The entries of the following table give the densities of states near the Fermi level of 10 crystals of space group P6_3/mmc that contain tin, as computed with rSCAN in VASP 6.6.1. All structures entering these calculations had previously been relaxed with PBEsol. Of the quantities in the table, the mean atomic mass is the one that follows from the formula rather than from a calculation.

```json
[
  {"crystal": "Sn2CS", "DOS within 0.2 eV of the Fermi level (states/eV per atom)": 0.295, "mean atomic mass (u)": 70.37},
  {"crystal": "Ti2SnP", "DOS within 0.2 eV of the Fermi level (states/eV per atom)": 0.783, "mean atomic mass (u)": 61.35},
  {"crystal": "Ti2AlSn", "DOS within 0.2 eV of the Fermi level (states/eV per atom)": 0.829, "mean atomic mass (u)": 60.36},
  {"crystal": "Ti2SnC", "DOS within 0.2 eV of the Fermi level (states/eV per atom)": 0.422, "mean atomic mass (u)": 56.61},
  {"crystal": "Ti3Sn", "DOS within 0.2 eV of the Fermi level (states/eV per atom)": 0.956, "mean atomic mass (u)": 65.58},
  {"crystal": "TaSn", "DOS within 0.2 eV of the Fermi level (states/eV per atom)": 0.890, "mean atomic mass (u)": 149.83},
  {"crystal": "SrSnTe3", "DOS within 0.2 eV of the Fermi level (states/eV per atom)": 0.644, "mean atomic mass (u)": 117.83},
  {"crystal": "SrSnSe3", "DOS within 0.2 eV of the Fermi level (states/eV per atom)": 0.353, "mean atomic mass (u)": 88.65},
  {"crystal": "Ti2SnB", "DOS within 0.2 eV of the Fermi level (states/eV per atom)": 0.331, "mean atomic mass (u)": 56.31},
  {"crystal": "Al3Sn", "DOS within 0.2 eV of the Fermi level (states/eV per atom)": 0.489, "mean atomic mass (u)": 49.91}
]
```

Among all entries, the highest density of states near the Fermi level is found for Ti3Sn and the lowest density of states near the Fermi level for Sn2CS, with values of 0.956 states/eV per atom and 0.295 states/eV per atom respectively. Neither a rising nor a falling tendency of the density of states near the Fermi level with the mean atomic mass can be made out in these data.